Below are mean nearest-neighbour distance and surface energy for 12 films with (11-20) faces, as obtained from calculations with SevenNet-0 in SevenNet 0.13.0.

| crystal | crystal structure | film | mean nearest-neighbour distance (Å) | surface energy (J/m²) |
|---|---|---|---|---|
| CuRh(11-20) | WC type | 6.7 Å | 2.54 | 1.83 |
| LiScTe2(11-20) | R3m | 9.2 Å | 2.80 | 0.03 |
| AlBiO3(11-20) | R-3 | 5.0 Å | 1.92 | 0.61 |
| CoRu(11-20) | R-3m | 7.7 Å | 2.43 | 2.71 |
| GaBN2(11-20) | P3m1 | 8.6 Å | 1.61 | 0.33 |
| MgSiO3(11-20) | R-3 | 9.4 Å | 1.79 | 1.27 |
| CaHfO2F2(11-20) | R3m | 3.7 Å | 2.07 | 0.62 |
| AlInCu2O4(11-20) | R-3m | 6.1 Å | 1.87 | 0.60 |
| Zn2BeSe2S(11-20) | P3m1 | 9.5 Å | 2.27 | 0.17 |
| AlP(11-20) | wurtzite | 7.7 Å | 2.34 | 0.78 |
| LiCuS(11-20) | P6_3/mmc | 7.8 Å | 2.30 | 0.29 |
| LiNbO3(11-20) | R3c | 5.1 Å | 1.88 | 0.76 |

Within this set, surface energy does not follow mean nearest-neighbour distance in any clear way. CoRu(11-20) has the highest surface energy, at 2.71 J/m². LiScTe2(11-20) has the lowest, at 0.03 J/m².